For 17 crystals of two elements, we calculated the density, longitudinal speed of sound and Debye temperature with PET-OMat-S, using UPET, and collect the results here. The mean atomic mass is not a calculated result but follows from the formula.

```json
[
  {"crystal": "Ta2W3 (C2/m)", "density (g/cm³)": 18.0, "mean atomic mass (u)": 183, "longitudinal speed of sound (km/s)": 4.487, "elastic Debye temperature (K)": 284},
  {"crystal": "FePt3 (Cu3Au type)", "density (g/cm³)": 17.9, "mean atomic mass (u)": 160, "longitudinal speed of sound (km/s)": 4.180, "elastic Debye temperature (K)": 288},
  {"crystal": "CoIr3 (Cu3Au type)", "density (g/cm³)": 19.3, "mean atomic mass (u)": 159, "longitudinal speed of sound (km/s)": 5.060, "elastic Debye temperature (K)": 407},
  {"crystal": "Ir2P (antifluorite)", "density (g/cm³)": 15.8, "mean atomic mass (u)": 138, "longitudinal speed of sound (km/s)": 4.880, "elastic Debye temperature (K)": 306},
  {"crystal": "TaFe (CsCl type)", "density (g/cm³)": 13.7, "mean atomic mass (u)": 118, "longitudinal speed of sound (km/s)": 4.580, "elastic Debye temperature (K)": 288},
  {"crystal": "Rh7W (Fm-3m)", "density (g/cm³)": 13.2, "mean atomic mass (u)": 113, "longitudinal speed of sound (km/s)": 5.802, "elastic Debye temperature (K)": 445},
  {"crystal": "AgRh3 (Cu3Au type)", "density (g/cm³)": 11.6, "mean atomic mass (u)": 104, "longitudinal speed of sound (km/s)": 5.035, "elastic Debye temperature (K)": 349},
  {"crystal": "CuRh (Cm)", "density (g/cm³)": 10.5, "mean atomic mass (u)": 83, "longitudinal speed of sound (km/s)": 5.067, "elastic Debye temperature (K)": 350},
  {"crystal": "SnS (rock salt)", "density (g/cm³)": 5.0, "mean atomic mass (u)": 75, "longitudinal speed of sound (km/s)": 4.134, "elastic Debye temperature (K)": 250},
  {"crystal": "V2Se5 (Pbam)", "density (g/cm³)": 4.9, "mean atomic mass (u)": 71, "longitudinal speed of sound (km/s)": 4.057, "elastic Debye temperature (K)": 263},
  {"crystal": "CoGe2 (fluorite)", "density (g/cm³)": 7.5, "mean atomic mass (u)": 68, "longitudinal speed of sound (km/s)": 5.024, "elastic Debye temperature (K)": 331},
  {"crystal": "HfAl3 (I4/mmm)", "density (g/cm³)": 6.3, "mean atomic mass (u)": 65, "longitudinal speed of sound (km/s)": 5.597, "elastic Debye temperature (K)": 425},
  {"crystal": "CoCu3 (Pmmm)", "density (g/cm³)": 8.9, "mean atomic mass (u)": 62, "longitudinal speed of sound (km/s)": 5.083, "elastic Debye temperature (K)": 375},
  {"crystal": "Co2Cu (P2/m)", "density (g/cm³)": 9.0, "mean atomic mass (u)": 60, "longitudinal speed of sound (km/s)": 5.523, "elastic Debye temperature (K)": 422},
  {"crystal": "Cu3N (ReO3 type)", "density (g/cm³)": 6.1, "mean atomic mass (u)": 51, "longitudinal speed of sound (km/s)": 5.326, "elastic Debye temperature (K)": 350},
  {"crystal": "Si5Ge3 (Amm2)", "density (g/cm³)": 3.5, "mean atomic mass (u)": 45, "longitudinal speed of sound (km/s)": 6.508, "elastic Debye temperature (K)": 469},
  {"crystal": "MnAl2 (P4/mmm)", "density (g/cm³)": 3.8, "mean atomic mass (u)": 36, "longitudinal speed of sound (km/s)": 7.043, "elastic Debye temperature (K)": 557}
]
```

Looking across the table, Debye temperature and longitudinal speed of sound mostly move together, a higher Debye temperature usually meaning a higher longitudinal speed of sound. Despite a Debye temperature of 407 K, higher than the 350 K of Cu3N, CoIr3 has a longitudinal speed of sound of 5.060 km/s, which is lower than the 5.326 km/s of Cu3N. The highest longitudinal speed of sound in the table belongs to MnAl2 (7.043 km/s), the lowest to V2Se5 (4.057 km/s).